Lattice parameter a and density of crystals of space group P4_222

Using VASP, the lattice parameter a and density of the 7 crystals of space group P4_222 collected in this table were computed with r2SCAN.

```
crystal,a (Å),density (g/cm³)
InCuO,6.943,6.07
InAgO,7.077,6.48
LiAuSb,6.379,8.02
LiMgPdSn,6.528,6.20
CaHF,5.438,2.48
LiInO,6.361,4.60
InAuO,7.379,8.77
```

Moving to entries with a higher density, one usually finds that the lattice parameter a is larger as well. Compared with InCuO, LiAuSb has a higher density (8.02 g/cm³ vs. 6.07 g/cm³) and still a smaller lattice parameter a (6.379 Å vs. 6.943 Å), contrary to the trend. With 7.379 Å, InAuO shows the largest lattice parameter a in the table, while the smallest lattice parameter a, 5.438 Å, belongs to CaHF.